# Change in volume per atom and distance to the site's neighbours in indium-doped crystals

This entry collects change in volume per atom and distance to the site's neighbours for 12 indium-doped crystals. None of the values is measured: I calculated all of them in UPET with PET-OMat-S.

```
crystal	crystal structure	defect	change in volume (%)	mean distance to neighbours (Å)
TiTaAlC	P-3m1	In-doped, cell of 32 atoms	1.11	3.02
SiGe3	P3m1	In-doped, cell of 36 atoms	1.77	2.60
Si14GePb	P-42m	In-doped, cell of 32 atoms	1.95	2.58
Si7Ge	Pm	In-doped, cell of 32 atoms	1.66	2.54
FeCu2GeS4	I-42m	In-doped, cell of 32 atoms	2.44	2.51
MgSiN2	R-3m	In-doped, cell of 28 atoms	2.52	2.23
VSiC2	R3m	In-doped, cell of 28 atoms	2.52	2.22
ZnWO4	P2/c	In-doped, cell of 24 atoms	2.20	2.17
Si5GeN8	R-3m	In-doped, cell of 56 atoms	1.85	2.13
Al2GaN3	Cmc2_1	In-doped, cell of 24 atoms	2.82	2.12
Al2CuO4	spinel	In-doped, cell of 28 atoms	2.84	2.04
Si3Ge3N8	Pm	In-doped, cell of 28 atoms	5.09	2.03
```

No crystal here exceeds the change in volume per atom of In-doped Si3Ge3N8, which is 5.09 %, and none falls below that of In-doped TiTaAlC, which is 1.11 %. A larger distance to the site's neighbours mostly goes with a smaller change in volume per atom in this table. Compare In-doped FeCu2GeS4 and In-doped Si5GeN8. Although the distance to the site's neighbours of In-doped FeCu2GeS4 (2.51 Å) is larger than that of In-doped Si5GeN8 (2.13 Å), the change in volume per atom of In-doped FeCu2GeS4 (2.44 %) is larger than that of In-doped Si5GeN8 (1.85 %). Likewise, In-doped MgSiN2 runs against the tendency when set beside In-doped ZnWO4: its distance to the site's neighbours is larger (2.23 Å against 2.17 Å), while its change in volume per atom is larger (2.52 % against 2.20 %). Averaged over the 4 crystals that contain nitrogen, the change in volume per atom comes to 3.07 %, against 2.06 % for the rest.